# Density of states near the Fermi level and Fermi velocity across a set of crystals of space group R-3m

The following table summarises calculated density of states near the Fermi level and Fermi velocity for 9 crystals of space group R-3m, obtained with SCAN in VASP. Structural relaxation had been carried out with PBE before the properties were calculated. The mean atomic mass given in the table is not a calculated result but follows directly from the chemical formula.

| crystal | DOS within 0.2 eV of the Fermi level (states/eV per atom) | mean Fermi velocity (×10⁵ m/s) | mean atomic mass (u) |
|---|---|---|---|
| Ag3Au | 0.3 | 13.475 | 130.15 |
| ZrMoC2 | 0.3 | 5.264 | 52.80 |
| LiAg | 0.3 | 10.887 | 57.41 |
| TaVC2 | 0.4 | 4.982 | 63.98 |
| Ga2TeS | 0.4 | 8.338 | 74.78 |
| CuPt | 0.5 | 6.441 | 129.31 |
| TaBiS2 | 0.6 | 4.649 | 113.51 |
| NiCu | 0.8 | 3.749 | 61.12 |
| NiPd | 1.3 | 3.028 | 82.56 |

Sorting the crystals by density of states near the Fermi level reveals a general tendency for the Fermi velocity to be lower where the density of states near the Fermi level is higher. A counterexample is provided by Ga2TeS, whose density of states near the Fermi level of 0.4 states/eV per atom is higher than the 0.3 states/eV per atom of ZrMoC2, while its Fermi velocity of 8.338 ×10⁵ m/s is higher than that of ZrMoC2, which is 5.264 ×10⁵ m/s.